Calculated band gaps for crystals that contain cadmium

This brief covers 9 crystals that contain cadmium. Their band gaps were calculated with HSE06, run in VASP 6.6.1. Each structure had first been relaxed with PBE. The mean atomic mass is not a calculated result but follows from the formula.

```
crystal	structure	mean atomic mass (u)	band gap (eV)
Al2CdSe4	spinel	68.89	2.251
MgZnCdTe3	P3m1	97.48	1.738
ZnCd2S3	P3m1	64.40	2.249
ZnCd3Te3Se	R3m	108.05	1.358
CdHgTeSe	P3m1	129.89	0.315
Mg2Cd2Te3Se	Amm2	91.90	1.942
ZnCdHg2Te4	I-42m	136.17	0.649
Cd3TeSeS	P3m1	95.98	0.820
Mg2ZnCdO4	Cm	36.30	2.676
```

Mg2ZnCdO4 has the largest band gap (2.676 eV), while CdHgTeSe has the smallest band gap (0.315 eV). On the whole, the band gap falls as the mean atomic mass rises.

Compare Al2CdSe4 with ZnCd2S3: the mean atomic mass is 68.89 u against 64.40 u, so higher for Al2CdSe4, while the band gap of Al2CdSe4 is larger, 2.251 eV against 2.249 eV. Averaged over the 6 crystals that contain tellurium, the band gap is 1.137 eV. The remaining crystals average 2.392 eV.